**Electron affinity and surface energy for films that contain titanium**

The table below lists the electron affinity and surface energy of 7 films that contain titanium, calculated at the LDA level with CP2K 2026.2.

| crystal | crystal structure | film | electron affinity (eV) | surface energy (J/m²) |
|---|---|---|---|---|
| Ti2C(001) | Fd-3m | 4.3 Å | 3.9 | 2.3 |
| TiO2(110) | I4_1/amd | 5.3 Å | 4.7 | 1.3 |
| ZrTiO4(001) | P2/c | 5.2 Å | 3.4 | 1.3 |
| KLaTi2O6(100) | I-42m | 10.9 Å | 4.2 | 1.2 |
| TiSiO4(100) | Cmmm | 9.4 Å | 7.2 | 1.2 |
| TiSnO4(010) | Cmmm | 10.0 Å | 5.9 | 1.1 |
| TiSnS4(110) | Imma | 5.0 Å | 5.4 | 0.5 |

The electron affinity ranges from 3.4 eV for ZrTiO4(001) to 7.2 eV for TiSiO4(100). There is a general tendency for the surface energy to be lower where the electron affinity is larger. This does not hold for every pair. TiSiO4(100) has the larger electron affinity (7.2 eV against 5.4 eV for TiSnS4(110)), yet its surface energy is higher: 1.2 J/m² against 0.5 J/m².